**Calculated shear modulus, longitudinal speed of sound and formation energy of crystals that contain nickel**

For 11 crystals that contain nickel, the shear modulus, longitudinal speed of sound and formation energy were calculated with SevenNet-l3i5 using SevenNet 0.13.0. The results are collected in the following table.

```
crystal              shear modulus (GPa)  longitudinal speed of sound (km/s)  formation energy (eV/atom)
Co2NiCu (I4/mmm)                   83.55                               6.260                       0.050
Co4NiCu2Pt (P2/m)                  71.65                               5.281                       0.033
Co3Ni4Cu (P2/m)                    88.91                               6.025                       0.006
Co5Ni (P2/m)                       73.72                               5.104                      −0.016
Fe3Ni8Au (Pmmm)                    66.70                               5.328                      −0.029
Fe2Co5NiPt8 (I-42m)                52.32                               4.321                      −0.092
NiPt2Sn (P4/mmm)                   50.60                               4.063                      −0.389
NiRuSiGe (P2_1)                    53.58                               5.456                      −0.451
NiPd3Ir2Si3 (Pm)                   45.03                               4.843                      −0.624
HfCoNiSi2 (I-4m2)                  52.25                               5.576                      −0.767
Y4Ni3PtSb4 (P-43m)                 34.56                               4.373                      −0.995
```

In most cases, a crystal with a higher shear modulus also has a higher formation energy. Co3Ni4Cu and Co2NiCu run against this tendency. Co3Ni4Cu has the higher shear modulus of the two (88.91 GPa against 83.55 GPa), yet its formation energy is lower (0.006 eV/atom against 0.050 eV/atom). Taking the 3 crystals that contain copper as a group gives a mean formation energy of 0.030 eV/atom, compared with −0.420 eV/atom for the rest of the table.